**Crystals with the rock-salt structure that contain oxygen with their computed band gap and mean nearest-neighbour distance**

This entry collects 10 crystals with the rock-salt structure that contain oxygen. For each one, the band gap and mean nearest-neighbour distance were calculated with MS2, and the runs were done in GPAW.

| crystal | band gap (eV) | mean nearest-neighbour distance (Å) |
|---|---|---|
| LiO | 0.00 | 2.0221 |
| NiO | 0.58 | 2.0943 |
| MgO | 5.18 | 2.1060 |
| ZnO | 0.90 | 2.1356 |
| ZrO | 0.00 | 2.2771 |
| CdO | 0.00 | 2.3482 |
| CaO | 4.05 | 2.4043 |
| CeO | 0.00 | 2.4642 |
| LaO | 0.00 | 2.5604 |
| SrO | 3.59 | 2.5827 |

Of all entries, SrO has the largest mean nearest-neighbour distance (2.5827 Å) and LiO has the smallest mean nearest-neighbour distance (2.0221 Å). Knowing the band gap of a crystal here tells you little about its mean nearest-neighbour distance, because the two do not track each other in any clear way. The mean nearest-neighbour distance climbs steadily through MgO 2.1060 Å, CaO 2.4043 Å, SrO 2.5827 Å, where only one element changes, each time to the next one down the same group.